Table of crystals of space group I4/mmm with their densities of states near the Fermi level

The following table collects calculated densities of states near the Fermi level for 10 crystals of space group I4/mmm. We obtain them with PW91 in Quantum ESPRESSO. A relaxation with PBEsol precedes these calculations and supplies the structures. The mean atomic mass in the table follows from the formula rather than from the calculations.

```
crystal   mean atomic mass (u)  DOS within 0.2 eV of the Fermi level (states/eV per atom)
TaAl2                       78                                                       0.64
BaPd2As2                   100                                                       0.43
Ti2Cd                       69                                                       0.64
HfAl2                       77                                                       0.44
Hf5C2N3                     96                                                       0.23
Al2Cu                       39                                                       0.36
TiAl2                       34                                                       0.52
Zr2Ag                       97                                                       0.64
BaFe2P2                     62                                                       0.50
HfCo2Si2                    71                                                       0.51
```

With 96 u and 97 u, Hf5C2N3 and Zr2Ag almost match in mean atomic mass, yet they reach a density of states near the Fermi level of 0.23 states/eV per atom and 0.64 states/eV per atom. Knowing the mean atomic mass of a crystal in this table tells us little about its density of states near the Fermi level. The 3 crystals that contain hafnium have a mean density of states near the Fermi level of 0.39 states/eV per atom, the others a mean of 0.53 states/eV per atom.